## Table of band gap, formation energy, volume per atom and density for crystals of space group Pma2 that contain oxygen

The table lists the band gap, formation energy, volume per atom and density of 9 crystals of space group Pma2 that contain oxygen, as calculated with rev-vdW-DF2 in VASP.

```json
[
  {"crystal": "Ag2TeO3", "band gap (eV)": 1.3, "formation energy (eV/atom)": -0.612, "volume per atom (Å³)": 14.92, "density (g/cm³)": 7.26},
  {"crystal": "LiInO", "band gap (eV)": 0.0, "formation energy (eV/atom)": -1.288, "volume per atom (Å³)": 15.84, "density (g/cm³)": 4.82},
  {"crystal": "Na2TeO3", "band gap (eV)": 2.5, "formation energy (eV/atom)": -1.574, "volume per atom (Å³)": 15.93, "density (g/cm³)": 3.85},
  {"crystal": "CuBiO2", "band gap (eV)": 1.0, "formation energy (eV/atom)": -0.827, "volume per atom (Å³)": 16.66, "density (g/cm³)": 7.59},
  {"crystal": "Au2TeO3", "band gap (eV)": 0.7, "formation energy (eV/atom)": -0.416, "volume per atom (Å³)": 17.03, "density (g/cm³)": 9.26},
  {"crystal": "InCuO", "band gap (eV)": 0.0, "formation energy (eV/atom)": -0.567, "volume per atom (Å³)": 17.63, "density (g/cm³)": 6.10},
  {"crystal": "InAgO", "band gap (eV)": 0.0, "formation energy (eV/atom)": -0.438, "volume per atom (Å³)": 19.11, "density (g/cm³)": 6.92},
  {"crystal": "InAuO", "band gap (eV)": 0.0, "formation energy (eV/atom)": -0.351, "volume per atom (Å³)": 20.29, "density (g/cm³)": 8.94},
  {"crystal": "In2TeO3", "band gap (eV)": 0.0, "formation energy (eV/atom)": -0.953, "volume per atom (Å³)": 21.36, "density (g/cm³)": 5.25}
]
```

The formation energy ranges from -1.574 eV/atom for Na2TeO3 to -0.351 eV/atom for InAuO. A general tendency is observed for the density and the formation energy to rise together. The tendency is not followed by CuBiO2 and InCuO. Although the density of CuBiO2 is higher (7.59 g/cm³ against 6.10 g/cm³), its formation energy is lower than that of InCuO (-0.827 eV/atom against -0.567 eV/atom). A steady rise of the formation energy is found along the series InCuO -0.567 eV/atom, InAgO -0.438 eV/atom, InAuO -0.351 eV/atom, where only one element changes down a group.